Values of mean nearest-neighbour distances in crystals that contain calcium

We computed the mean nearest-neighbour distances of 7 crystals that contain calcium at the MACE-MPA-0 level in MACE 0.3.16, and the table gathers the values. The mean atomic mass listed alongside is simply derived from each formula.

```
crystal	structure	mean atomic mass (u)	mean nearest-neighbour distance (Å)
Ca3WO6	P2_1/c	40.01	2.068
Ca4Nb2O9	P-3m1	32.67	2.104
CaRu2PbO6	I-42m	54.54	2.105
Ca2RuSnO6	I4/m	39.59	2.107
SrCaAg4O4	C2	62.32	2.154
CaLa2BiO6	R-3	62.29	2.308
Ca4Mg7Zn	Amm2	32.99	3.182
```

Comparing the mean nearest-neighbour distance with the mean atomic mass, no clear trend emerges across these crystals. Looking at the mean nearest-neighbour distance, the largest value belongs to Ca4Mg7Zn (3.182 Å) and the smallest to Ca3WO6 (2.068 Å). Although their mean nearest-neighbour distance is nearly identical, 2.105 Å for CaRu2PbO6 and 2.107 Å for Ca2RuSnO6, the two differ clearly in mean atomic mass, with 54.54 u and 39.59 u.